Ionisation energy, band gap and electron affinity of films with (11-20) faces that contain arsenic

For 13 films with (11-20) faces that contain arsenic, the table gives ionisation energy, band gap and electron affinity as calculated with HSE06 in VASP. The crystal structures were relaxed beforehand with another method, LDA.

| crystal | crystal structure | film | ionisation energy (eV) | band gap (eV) | electron affinity (eV) |
|---|---|---|---|---|---|
| Al3GaAsP3(11-20) | R3m | 3.9 Å | 6.306 | 2.80 | 3.51 |
| AlInAsP(11-20) | R3m | 4.0 Å | 5.989 | 2.59 | 3.40 |
| GaAlAs2(11-20) | R3m | 4.0 Å | 5.864 | 2.41 | 3.45 |
| Al3BAs4(11-20) | R3m | 3.8 Å | 5.856 | 2.24 | 3.61 |
| InAgAsI(11-20) | R3m | 8.6 Å | 5.786 | 2.11 | 3.67 |
| Zn2AsBr(11-20) | R3m | 8.1 Å | 5.681 | 2.11 | 3.57 |
| In3AsP2(11-20) | P3m1 | 4.2 Å | 5.644 | 2.34 | 3.30 |
| AlGa4As3P2(11-20) | R3m | 7.8 Å | 5.572 | 1.70 | 3.87 |
| GaInAsP(11-20) | R3m | 6.1 Å | 5.454 | 0.88 | 4.57 |
| Al2SbAs(11-20) | R3m | 10.4 Å | 5.403 | 1.07 | 4.33 |
| AlBAs2(11-20) | R3m | 12.8 Å | 5.115 | 0.79 | 4.33 |
| Al2BiAs(11-20) | R3m | 8.4 Å | 5.001 | 1.21 | 3.79 |
| CaBe2As2(11-20) | P-3m1 | 5.7 Å | 4.536 | 1.33 | 3.21 |

On the whole, the crystals with a larger band gap are also those with a higher ionisation energy, with some exceptions. Against the trend, the ionisation energy of CaBe2As2(11-20) (4.536 eV) is lower than that of GaInAsP(11-20) (5.454 eV), even though the band gap of CaBe2As2(11-20) is larger, 1.33 eV against 0.88 eV. The same kind of exception occurs for In3AsP2(11-20) against InAgAsI(11-20). With 2.34 eV, In3AsP2(11-20) has the larger band gap of the two (2.11 eV for InAgAsI(11-20)), while its ionisation energy of 5.644 eV is lower than the 5.786 eV of InAgAsI(11-20). With 2.80 eV, Al3GaAsP3(11-20) has the largest band gap in the table, while AlBAs2(11-20) has the smallest, 0.79 eV.